A table of density of states near the Fermi level, mean nearest-neighbour distance and formation energy for crystals that contain bismuth

The table lists the density of states near the Fermi level, mean nearest-neighbour distance and formation energy of 11 crystals that contain bismuth, calculated with vdW-DF-cx in SIESTA.

| crystal | DOS within 0.2 eV of the Fermi level (states/eV per atom) | mean nearest-neighbour distance (Å) | formation energy (eV/atom) |
|---|---|---|---|
| BiPTe (P3m1) | 0.05 | 2.8636 | 0.069 |
| Ga2InBi2Sb (P3m1) | 0.07 | 2.7549 | 0.011 |
| LuBi (rock salt) | 0.15 | 3.0773 | −0.773 |
| InBiSeO2 (I4mm) | 0.15 | 2.4282 | −1.048 |
| AlFeBi2O6 (C2/m) | 0.30 | 2.0027 | −1.769 |
| Sc2AlBi3 (P-6m2) | 0.33 | 2.9902 | −0.330 |
| AlRuBi2O6 (P4/mmm) | 0.39 | 2.0659 | −1.662 |
| LiCuBi (half-Heusler) | 0.46 | 2.7349 | 0.107 |
| ScFeBi2O6 (C2/m) | 0.48 | 2.0204 | −1.842 |
| Rh2Bi (antifluorite) | 0.51 | 2.6861 | 0.350 |
| FeRuBi2O6 (C2/m) | 0.66 | 2.0403 | −1.140 |

Crystals with a larger mean nearest-neighbour distance mostly have a higher formation energy as well. LuBi and Rh2Bi break the pattern. The mean nearest-neighbour distance is 3.0773 Å for LuBi and 2.6861 Å for Rh2Bi, yet the formation energy of LuBi, −0.773 eV/atom, is lower than the 0.350 eV/atom of Rh2Bi.